## Calculated density of states near the Fermi level and Fermi velocity for crystals that contain tantalum

For 8 crystals that contain tantalum, the table gives the density of states near the Fermi level and Fermi velocity. These values come from calculations with revPBE, carried out in FLEUR. The geometry of each crystal comes from an earlier relaxation with PBEsol. The column for mean atomic mass is determined by the formula alone, not by the calculations.

| crystal | DOS within 0.2 eV of the Fermi level (states/eV per atom) | mean atomic mass (u) | mean Fermi velocity (×10⁵ m/s) |
|---|---|---|---|
| TaRu (CsCl type) | 1.484 | 141 | 3.5 |
| TaCo3 (Cu3Au type) | 0.910 | 89 | 2.6 |
| TaRu (P4/mmm) | 0.963 | 141 | 5.1 |
| HfTaC2 (P4/mmm) | 0.266 | 96 | 8.0 |
| TaNbMo (I4mm) | 0.875 | 123 | 5.3 |
| TaSiGe (I4mm) | 0.272 | 94 | 7.8 |
| TiTaAl2 (I4/mmm) | 0.614 | 71 | 4.3 |
| Ta2CoNi (Pmmm) | 0.984 | 120 | 4.0 |

If we compare the Fermi velocity with the density of states near the Fermi level, the one generally rises as the other falls, though not in every case. One exception is Ta2CoNi compared with TaCo3. Although the Fermi velocity of Ta2CoNi is higher, at 4.0 ×10⁵ m/s against 2.6 ×10⁵ m/s, its density of states near the Fermi level of 0.984 states/eV per atom is higher than the 0.910 states/eV per atom of TaCo3. The highest density of states near the Fermi level in the table belongs to TaRu (CsCl type), at 1.484 states/eV per atom, and the lowest to HfTaC2, at 0.266 states/eV per atom.